**Computed volume per atom and lattice parameter c of crystals with the wurtzite structure**

This file holds volume per atom and lattice parameter c for 8 crystals with the wurtzite structure. The values come from PBEsol+D3(BJ) calculations run in SIESTA 5.4.2.

```
crystal	volume per atom (Å³)	c (Å)
BeO	6.8	4.36
AlN	10.3	4.97
SiC	10.3	5.05
ZnO	11.6	5.15
GeC	11.9	5.30
ZnS	19.1	6.18
CuCl	18.2	6.21
CdS	24.2	6.66
```

- Among these crystals, the volume per atom of CdS is largest, at 24.2 Å³. The volume per atom of BeO is smallest, at 6.8 Å³.
- Sorting by volume per atom roughly sorts by lattice parameter c too. Crystals with a larger volume per atom mostly have a larger lattice parameter c.
- The trend does not hold for ZnS and CuCl. Volume per atom: 19.1 Å³ for ZnS, 18.2 Å³ for CuCl. Lattice parameter c: 6.18 Å for ZnS, 6.21 Å for CuCl. So ZnS has the larger volume per atom, but its lattice parameter c is smaller.